## Table of band gap, density and mean nearest-neighbour distance for crystals of space group Cmmm that contain silicon

Using VASP at the SCAN level, the band gap, density and mean nearest-neighbour distance were obtained for 14 crystals of space group Cmmm that contain silicon. They are listed below.

```
crystal     band gap (eV)  density (g/cm³)  mean nearest-neighbour distance (Å)
TiSiO4               1.45              4.3                                 1.82
TiSi                 0.00              4.3                                 2.61
Si3SnO8              4.28              5.2                                 1.80
CoNi2RuSi8           0.00              5.3                                 2.31
Si2GeSnO8            3.28              5.6                                 1.82
SnSiO4               2.95              5.9                                 1.83
HfSi2SnO8            3.62              6.7                                 1.83
Si2SnPbO8            1.38              6.9                                 1.84
HfSiO4               2.43              7.5                                 1.84
TiW2MoSi8            0.00              7.6                                 2.61
SiPbO4               0.54              7.7                                 1.85
VW2MoSi8             0.00              7.8                                 2.57
NbW2MoSi8            0.00              8.0                                 2.61
ZrTaCo4Si4           0.00              8.1                                 2.32
```

The mean nearest-neighbour distance tends to fall as the band gap rises. The tendency does not hold for SnSiO4 and TiSiO4. Although SnSiO4 has the larger band gap of the two (2.95 eV, 1.45 eV), its mean nearest-neighbour distance of 1.83 Å is larger than the 1.82 Å of TiSiO4. The mean band gap is 3.10 eV over the 5 crystals that contain tin and 0.49 eV over the remainder.